Calculated formation energy, volume per atom and band gap for crystals of space group P-42m that contain oxygen

The table gives formation energy, volume per atom and band gap for 9 crystals of space group P-42m that contain oxygen, calculated with PBEsol in the unnamed plane-wave code.

| crystal | formation energy (eV/atom) | volume per atom (Å³) | band gap (eV) |
|---|---|---|---|
| HfNb3O8 | -2.68 | 10.62 | 0.0 |
| NaInO | -0.72 | 21.47 | 0.0 |
| InCuO | -0.37 | 16.86 | 0.0 |
| LiInO | -0.96 | 16.37 | 0.0 |
| InAgO | -0.22 | 19.67 | 0.0 |
| InAuO | -0.15 | 19.66 | 0.0 |
| HfGe3O8 | -2.01 | 9.98 | 1.7 |
| HfSn3O8 | -2.08 | 11.29 | 1.7 |
| HfTi3O8 | -3.14 | 9.96 | 2.5 |

- The volume per atom is largest for NaInO and smallest for HfTi3O8.
- Formation energy and volume per atom tend to rise together in this table.
- An exception is InAuO. Its formation energy, -0.15 eV/atom, is higher than that of NaInO, -0.72 eV/atom, but its volume per atom, 19.66 Å³, is smaller than the 21.47 Å³ of NaInO.
- In the series InCuO 16.86 Å³, InAgO 19.67 Å³, InAuO 19.66 Å³, one element moves down its group, and the volume per atom does not change in one direction.

With PBEsol, calculated band gaps usually come out smaller than measured.